## Computed volume per atom, elastic constant C44 and elastic constant C13 of crystals of space group R3m

16 crystals of space group R3m, each with its volume per atom, elastic constant C44 and elastic constant C13. The numbers come from my LDA calculations in VASP.

```
crystal     volume per atom (Å³)  C44 (GPa)  C13 (GPa)
KNbO3                     12.759      47.74      111.8
AlBN2                      8.009     124.68      105.5
ZnGeN2                    11.221      75.22       93.9
MgSnN2                    13.718      45.54       65.8
AlBSbN                    14.180      36.71       57.7
AlBP2                     15.592      62.30       55.0
AlBAsN                    12.158      73.17       54.2
ZnCdSeS                   22.833      20.03       47.7
Al5AsP4                   20.600      40.19       46.6
AlBAs2                    17.832      52.75       46.5
CdHgSeS                   26.061      13.80       45.9
Al2In3AsP4                23.342      31.47       42.4
MgCdSeS                   24.617      14.75       42.0
MgZnSe2                   23.502      16.61       39.4
BiSb                      31.630      27.15       29.9
RbKIBr                    38.401      14.22       14.7
```

Where the volume per atom is larger, the elastic constant C13 is mostly lower. One exception: KNbO3 has a larger volume per atom than ZnGeN2, 12.759 Å³ against 11.221 Å³, but its elastic constant C13 is higher, 111.8 GPa against 93.9 GPa. MgSnN2 and AlBAsN break the tendency too. MgSnN2 has the larger volume per atom (13.718 Å³ against 12.158 Å³), yet its elastic constant C13 is higher (65.8 GPa against 54.2 GPa). The elastic constant C13 ranges from 14.7 GPa for RbKIBr to 111.8 GPa for KNbO3.

With LDA, calculated volumes usually fall slightly short of measured ones, which makes densities slightly too high.